The following table gives the minimum direct gap, static permittivity and refractive index of 18 crystals that contain titanium. The values are results of PBEsol calculations carried out in VASP.

| crystal | structure | minimum direct gap (eV) | static relative permittivity | long-wavelength refractive index |
|---|---|---|---|---|
| TiSnO4 | F-43m | 3.890 | 5 | 1.6 |
| TiO2 | P3_221 | 3.471 | 8 | 1.9 |
| TiO2 | P6_422 | 3.471 | 8 | 1.9 |
| Mg2TiSnO6 | R3 | 3.183 | 15 | 2.1 |
| TiSiN2O | Cm | 2.059 | 15 | 2.3 |
| Sc2Ti2O7 | C2/m | 3.807 | 16 | 2.2 |
| Li8TiO6 | R-3 | 3.558 | 16 | 1.9 |
| TiSiC2 | R3m | 1.357 | 20 | 3.6 |
| ZrHf2TiO8 | C222 | 3.001 | 21 | 2.2 |
| BaSc2TiO6 | Imm2 | 2.953 | 21 | 2.3 |
| SrSc2TiO6 | Imm2 | 2.931 | 22 | 2.2 |
| HfTi2GeO8 | P2 | 2.805 | 24 | 2.3 |
| TiSi3O8 | C2/m | 1.705 | 24 | 2.1 |
| HfTiGe2O8 | C2/m | 1.436 | 32 | 2.3 |
| Sr2TiSnO6 | Fm-3m | 3.173 | 49 | 2.2 |
| Ti2N2O | Cc | 1.397 | 54 | 3.5 |
| TiZnN2 | P3m1 | 1.363 | 143 | 3.5 |
| CaTiO3 | Pnma | 2.401 | 506 | 2.5 |

Sorting the table by minimum direct gap shows the refractive index decreasing for the most part. The tendency fails for BaSc2TiO6 relative to TiSi3O8: the minimum direct gap is larger for BaSc2TiO6 (2.953 eV, as against 1.705 eV), whereas the refractive index is higher (2.3, as against 2.1). The 3 crystals that contain nitrogen have a mean minimum direct gap of 1.606 eV, the remainder one of 2.876 eV.